Gathered in the table are 8 crystals of space group P3m1 that contain nitrogen, together with their elastic constant C33, elastic constant C12 and minimum direct gap as calculated with Quantum ESPRESSO 7.5 using LDA. The mean atomic mass given in the table is not a calculated result but follows directly from the chemical formula.

```
crystal     C33 (GPa)  mean atomic mass (u)  C12 (GPa)  minimum direct gap (eV)
YScInN3         360.4                 48.45     120.72                    1.932
Al2GaInN4       378.3                 36.82     122.53                    1.343
YScGaN3         394.5                 40.93     148.50                    1.657
YScAlN3         448.2                 33.81     139.47                    1.331
Y2Al3GaN6       488.2                 34.38     148.00                    1.142
Al3GaIn2N6      528.7                 38.70     140.95                    2.170
Sc2Al3GaN6      553.5                 27.05     136.47                    1.785
InB2N3          721.0                 29.74     168.08                    0.546
```

The data suggest that the mean atomic mass is generally lower in crystals whose elastic constant C33 is higher. A counterexample is provided by Al3GaIn2N6, whose elastic constant C33 is higher than that of YScAlN3 (528.7 GPa against 448.2 GPa) while its mean atomic mass is higher (38.70 u against 33.81 u).

Averaged over the 4 crystals that contain yttrium, the elastic constant C33 is 422.8 GPa, while the other crystals average 545.4 GPa. The elastic constant C33 spans the range from 360.4 GPa for YScInN3 to 721.0 GPa for InB2N3. Descending a group in the series YScAlN3 448.2 GPa, YScGaN3 394.5 GPa, YScInN3 360.4 GPa, with all other elements fixed, one finds the elastic constant C33 decreasing steadily.